Table of band gaps: crystals of space group P1 that contain nitrogen

HSE06@PBE calculations in GPAW gave the band gaps listed here for 16 crystals of space group P1 that contain nitrogen. Each structure was first relaxed with PBEsol. The column of mean atomic mass is taken from the formula alone.

| crystal | band gap (eV) | mean atomic mass (u) |
|---|---|---|
| ZrSi2GeN4O2 | 5.04 | 31 |
| MgZn3Si4N8 | 4.96 | 28 |
| GaInP2N4O2 | 4.60 | 33 |
| Li4Ge3SnN4O4 | 4.25 | 30 |
| Al3Ga5N8 | 4.02 | 34 |
| ZrHf2Si3N8 | 4.01 | 46 |
| Mg4Hf2SiGeN8 | 3.99 | 42 |
| Mg4Zr2SiGeN8 | 3.91 | 31 |
| Mg4ZrSi2SnN8 | 3.86 | 30 |
| Al3Ga2InN6 | 3.60 | 35 |
| ZrHf2Ge3N8 | 3.41 | 56 |
| Al2Ga3InN6 | 3.28 | 38 |
| YAl2Ga2InN6 | 3.15 | 40 |
| Al2Ga3InAs2N4 | 2.14 | 49 |
| Zn6AlGa2BN8 | 1.97 | 38 |
| Ga3In2AsN4 | 1.12 | 57 |

The largest band gap belongs to ZrSi2GeN4O2 (5.04 eV), the smallest to Ga3In2AsN4 (1.12 eV). Where the band gap is larger, the mean atomic mass tends to be lower. Al3Ga5N8 goes against this: its band gap is larger than that of Mg4ZrSi2SnN8 (4.02 eV against 3.86 eV), yet its mean atomic mass is higher (34 u against 30 u). ZrHf2Si3N8 is another exception: its band gap is larger than that of Al3Ga2InN6 (4.01 eV against 3.60 eV), yet its mean atomic mass of 46 u is higher than the 35 u of Al3Ga2InN6. Averaged over the 3 crystals that contain oxygen, the band gap is 4.63 eV, against 3.34 eV for the remainder. With band gap 4.02 eV for Al3Ga5N8 and 4.01 eV for ZrHf2Si3N8, the two are close, yet their mean atomic masses differ clearly: 34 u against 46 u.

Calculations of this kind leave open whether all these crystals can be made. Some are known only on paper.